For 10 crystals of two elements, the table gives minimum direct gaps. Everything in it was computed with MGGAC in VASP. The structures themselves come from an earlier relaxation with r2SCAN+rVV10, not with the method used here. The values for mean atomic mass follow from the formula alone and weren't calculated.

| crystal | structure | minimum direct gap (eV) | mean atomic mass (u) |
|---|---|---|---|
| PbO | Pbcm | 2.74 | 112 |
| BN | P6_3/mmc | 5.70 | 12 |
| Se2C | Pa-3 | 3.00 | 57 |
| CS2 | rutile | 3.47 | 25 |
| Te2C | Pa-3 | 1.63 | 89 |
| SnS2 | P6_3mc | 2.45 | 61 |
| PbS2 | P6_3mc | 1.02 | 90 |
| SnTe | Pnma | 1.00 | 123 |
| MgC2 | rutile | 3.50 | 16 |
| CS2 | Pa-3 | 3.81 | 25 |

Going up in minimum direct gap, the mean atomic mass mostly goes down: a larger minimum direct gap tends to come with a lower mean atomic mass. One exception is PbO compared with Te2C: the minimum direct gap of PbO is larger (2.74 eV against 1.63 eV), but its mean atomic mass is higher, at 112 u against 89 u. Of all the crystals listed, BN has the largest minimum direct gap and SnTe the smallest minimum direct gap: 5.70 eV and 1.00 eV, respectively.